## Crystals of space group I-4m2 that contain silicon: maximum zone-centre phonon frequency without LO shift, elastic constant C11 and elastic constant C12

Here are the calculated maximum zone-centre phonon frequency without LO shift, elastic constant C11 and elastic constant C12 of 17 crystals of space group I-4m2 that contain silicon. Method: PET-OMat-S, run in UPET.

\begin{tabular}{lrrr}
\hline
crystal & max. phonon at Γ, no LO shift (cm⁻¹) & C11 (GPa) & C12 (GPa) \\
\hline
Si2GeC3 & 820.8 & 445.3 & 19 \\
Si6SnC7 & 885.3 & 439.4 & 21 \\
ZrSi6C7 & 867.6 & 423.5 & 28 \\
Si2PbC3 & 733.5 & 359.9 & 31 \\
Si7Pb3 & 491.4 & 85.5 & 31 \\
ZrSi2C3 & 784.4 & 355.9 & 43 \\
CaCoNiSi2 & 359.6 & 174.1 & 45 \\
TaSi2BiO8 & 1020.8 & 337.7 & 56 \\
LaCoPtSi2 & 351.0 & 189.0 & 57 \\
LaMnRuSi2 & 357.2 & 205.4 & 81 \\
Si5Ge2C3 & 691.1 & 171.3 & 82 \\
ZrCoNiSi2 & 482.7 & 244.7 & 106 \\
HfCoNiSi2 & 507.9 & 252.2 & 124 \\
NiPtSi & 355.7 & 247.9 & 135 \\
ZrPdRuSi2 & 528.5 & 267.9 & 145 \\
HfNiRuSi2 & 515.5 & 261.1 & 154 \\
HfFePdSi2 & 520.0 & 238.1 & 155 \\
\hline
\end{tabular}

- Of all crystals here, TaSi2BiO8 has the highest maximum zone-centre phonon frequency without LO shift (1020.8 cm⁻¹) and LaCoPtSi2 the lowest maximum zone-centre phonon frequency without LO shift (351.0 cm⁻¹).
- The elastic constant C11 and the maximum zone-centre phonon frequency without LO shift mostly go together: a higher elastic constant C11 usually means a higher maximum zone-centre phonon frequency without LO shift.
- Compare NiPtSi and Si5Ge2C3. NiPtSi has a higher elastic constant C11 (247.9 GPa, against 171.3 GPa for Si5Ge2C3), but a lower maximum zone-centre phonon frequency without LO shift (355.7 cm⁻¹, against 691.1 cm⁻¹).
- Si2GeC3 and TaSi2BiO8 break the trend too. The elastic constant C11 is 445.3 GPa for Si2GeC3 and 337.7 GPa for TaSi2BiO8, so it is higher for Si2GeC3. The maximum zone-centre phonon frequency without LO shift is 820.8 cm⁻¹ for Si2GeC3 and 1020.8 cm⁻¹ for TaSi2BiO8, so Si2GeC3's maximum zone-centre phonon frequency without LO shift is lower.
- CaCoNiSi2 and Si5Ge2C3 match closely in elastic constant C11, at 174.1 GPa and 171.3 GPa. In maximum zone-centre phonon frequency without LO shift they differ clearly, at 359.6 cm⁻¹ and 691.1 cm⁻¹.
- The mean maximum zone-centre phonon frequency without LO shift is 797.1 cm⁻¹ for the 6 crystals that contain carbon and 499.1 cm⁻¹ for the rest.